**Results for point defects in crystals that contain aluminium: maximum shift of a host atom and defect formation energy**

We calculated the maximum shift of a host atom and defect formation energy of 13 point defects in crystals that contain aluminium with PBEsol in VASP and give the results in the table.

```
crystal    crystal structure                                                                                       defect  max. shift of a host atom (Å)  defect formation energy (eV)
GaAlP2                   R3m  Al-on-Ga antisite (site 1 of 2), −2.4% biaxial strain in the (0001) plane, cell of 32 atoms                            0.0                         −0.32
AlGa7Au4                Amm2                                           Ga-on-Au antisite (next to 8 Ga), cell of 24 atoms                            0.0                          0.79
AlInCu2O4              P-3m1                                                          Cu-on-In antisite, cell of 32 atoms                            0.1                          2.11
TiAl6W                  C2/m                                                             N interstitial, cell of 25 atoms                            0.1                         −0.12
Al4GaInP6               C222                                                            Li interstitial, cell of 25 atoms                            0.1                          0.30
AlGaSbP                 Pmm2                                                            Cu interstitial, cell of 33 atoms                            0.1                          1.45
AlGaSbAs                 R3m                                                          As-on-Ga antisite, cell of 28 atoms                            0.3                          1.45
Al6GaAs6P                 Cm                                                   Al vacancy (site 2 of 6), cell of 27 atoms                            0.3                          4.12
AlSb             zinc blende                                                                 Sb vacancy, cell of 31 atoms                            0.4                          3.63
Al4As3P                P-43m                                                             H interstitial, cell of 33 atoms                            0.5                          1.86
Al6P5N                  P31m                                                   Al vacancy (site 3 of 3), cell of 35 atoms                            0.9                          4.37
AlInS3              P6_3/mmc                                                    S vacancy (4-fold site), cell of 29 atoms                            1.0                          1.87
Al2Se3                    Cc                                                   Se vacancy (site 2 of 3), cell of 29 atoms                            1.2                          1.91
```

Crystals with a larger maximum shift of a host atom mostly have a higher defect formation energy as well, though not in every case. Compare the S vacancy in AlInS3 and the Al vacancy in Al6GaAs6P: the maximum shift of a host atom is 1.0 Å for the S vacancy in AlInS3 and 0.3 Å for the Al vacancy in Al6GaAs6P, while the defect formation energy is 1.87 eV and 4.12 eV. So here the larger maximum shift of a host atom goes with the lower defect formation energy. A further case is the As-on-Ga antisite in AlGaSbAs compared with the Cu-on-In antisite in AlInCu2O4. Although the As-on-Ga antisite in AlGaSbAs has the larger maximum shift of a host atom of the two, at 0.3 Å against 0.1 Å, it shows the lower defect formation energy, 1.45 eV against 2.11 eV. Split by whether they contain gallium, the crystals give mean maximum shifts of a host atom of 0.1 Å (the 6 that do) and 0.6 Å (the rest).

Defect energies are given for neutral defects, with atoms exchanged with the pure elements.